Elastic constant C11, shear modulus and Poisson's ratio of crystals that contain arsenic

For 7 crystals that contain arsenic, the elastic constant C11, shear modulus and Poisson's ratio were obtained from GFN1-xTB calculations carried out in tblite 0.8.0, and the results are compiled below.

```
crystal,structure,C11 (GPa),shear modulus (GPa),Poisson's ratio
Al2Ga4As5P,P3m1,108.3,30.02,0.288
Al3GaAs3P,R3m,113.8,31.09,0.294
Ga5InAs6,R3,98.8,27.31,0.298
Ga5BAs6,P3m1,102.3,28.70,0.309
In8AsP7,R3,96.9,26.53,0.324
Al4SbAsP2,P-42m,87.9,23.67,0.327
GaIn4AsP4,R3m,100.1,24.20,0.336
```

- The upper end of the shear modulus range is occupied by Al3GaAs3P (31.09 GPa) and the lower end by Al4SbAsP2 (23.67 GPa).
- In most cases, the Poisson's ratio is lower where the shear modulus is higher.
- This tendency is not followed by Al3GaAs3P and Al2Ga4As5P. Although the shear modulus of Al3GaAs3P is higher (31.09 GPa against 30.02 GPa), its Poisson's ratio of 0.294 is higher than the 0.288 of Al2Ga4As5P.
- When the crystals are divided according to whether they contain indium, mean shear moduli of 26.01 GPa (for the 3 that do) and 28.37 GPa (for the others) are obtained.

No conclusion on whether each of these crystals can be made is drawn from these calculations. Some of them exist only as models.